Results for crystals of space group I4/mmm: density and mean nearest-neighbour distance

We calculate density and mean nearest-neighbour distance for 14 crystals of space group I4/mmm with MACE-MPA-0, running MACE 0.3.16, and list the results below. The column of mean atomic mass comes from the chemical formula alone.

| crystal | mean atomic mass (u) | density (g/cm³) | mean nearest-neighbour distance (Å) |
|---|---|---|---|
| La3Hg | 154.3 | 8.18 | 3.4883 |
| LaScSb | 101.9 | 5.88 | 3.1592 |
| TiAu2 | 147.3 | 14.21 | 2.8226 |
| LaRu2Si2 | 79.4 | 7.34 | 2.5737 |
| CaMn2Ge2 | 59.0 | 5.60 | 2.5684 |
| Cu | 63.5 | 8.71 | 2.5092 |
| Sr2CaN2 | 48.7 | 3.66 | 2.4510 |
| EuCo2Si2 | 65.2 | 6.92 | 2.4478 |
| HfNi2Si2 | 70.4 | 8.57 | 2.3914 |
| NiSi2 | 38.3 | 5.21 | 2.3860 |
| Ca2Ni6P5 | 45.2 | 5.43 | 2.3818 |
| Ba3Y2O6 | 62.3 | 5.34 | 2.3229 |
| Hf2NbN3 | 82.0 | 11.84 | 2.2256 |
| V2O5 | 26.0 | 2.69 | 1.8129 |

We see a general tendency for a larger mean nearest-neighbour distance to go with a higher mean atomic mass. Not every pair follows the pattern. For CaMn2Ge2 and Hf2NbN3, the mean nearest-neighbour distances are 2.5684 Å and 2.2256 Å, so CaMn2Ge2 has the larger mean nearest-neighbour distance, yet the mean atomic masses are 59.0 u and 82.0 u, and the mean atomic mass of CaMn2Ge2 is the lower one. Among these crystals, La3Hg shows the largest mean nearest-neighbour distance (3.4883 Å), while V2O5 shows the smallest (1.8129 Å).